**Computed band gaps in crystals with the cubic perovskite structure**

This table gives calculated values of the band gaps for 11 crystals with the cubic perovskite structure. The calculations used PBE0 as implemented in the unnamed code. The column for mean atomic mass is derived from the formula rather than from the calculations.

```
crystal  band gap (eV)  mean atomic mass (u)
BaLiF3             9.5                 40.25
CsPbBr3            2.9                115.96
RbZnF3             7.0                 41.57
CsPbF3             4.6                 79.42
KCdF3              5.8                 41.70
KMgF3             10.4                 24.08
CsHgBr3            0.0                114.64
BaSnO3             3.4                 60.81
KNiF3              6.0                 30.96
CsSnI3             1.2                126.46
CsSnBr3            1.5                 98.27
```

As a rule, a larger band gap goes with a lower mean atomic mass, though the pattern is not strict. One counterexample is BaLiF3, whose band gap of 9.5 eV is larger than that of KNiF3 (6.0 eV), although its mean atomic mass, 40.25 u, is higher than the 30.96 u of KNiF3. The largest band gap in the table belongs to KMgF3 (10.4 eV), the smallest to CsHgBr3 (0.0 eV).